### Calculated density and volume per atom of crystals of two elements

Calculations with PBE in VASP 6.6.1 gave the density and volume per atom of 13 crystals of two elements, which are listed here. The mean atomic mass is derived from the formula of each crystal and is not a calculated quantity.

| crystal | structure | mean atomic mass (u) | density (g/cm³) | volume per atom (Å³) |
|---|---|---|---|---|
| AlH3 | Pnnm | 7.5 | 1.3 | 9.52 |
| BiH4 | P4/mmm | 42.6 | 7.4 | 9.59 |
| SnO2 | Pa-3 | 50.2 | 7.2 | 11.54 |
| BeS | NiAs type | 20.5 | 2.8 | 12.36 |
| PbH2 | P6_3/mmc | 69.7 | 8.3 | 13.94 |
| PbB4 | Pmmm | 50.1 | 5.3 | 15.66 |
| GaP2 | P1 | 43.9 | 4.4 | 16.63 |
| ZrSi3 | Fm-3m | 43.9 | 4.2 | 17.20 |
| ScAl4 | I4/m | 30.6 | 2.9 | 17.67 |
| GeBr | WC type | 76.3 | 5.2 | 24.33 |
| Sn3Sb2 | R-3m | 119.9 | 6.6 | 30.31 |
| WI6 | Fm-3m | 135.0 | 4.1 | 55.30 |
| K4Sn | I-43m | 55.0 | 1.5 | 61.60 |

In most cases, a higher mean atomic mass goes with a larger volume per atom. SnO2 and ScAl4 run against this tendency: SnO2 has the higher mean atomic mass (50.2 u against 30.6 u), yet its volume per atom is smaller (11.54 Å³ against 17.67 Å³). PbH2 and ZrSi3 form a further exception: PbH2 has the higher mean atomic mass (69.7 u against 43.9 u), yet its volume per atom is smaller than that of ZrSi3 (13.94 Å³ against 17.20 Å³).

Volumes calculated with PBE are typically a little larger than measured ones, so the densities are somewhat low.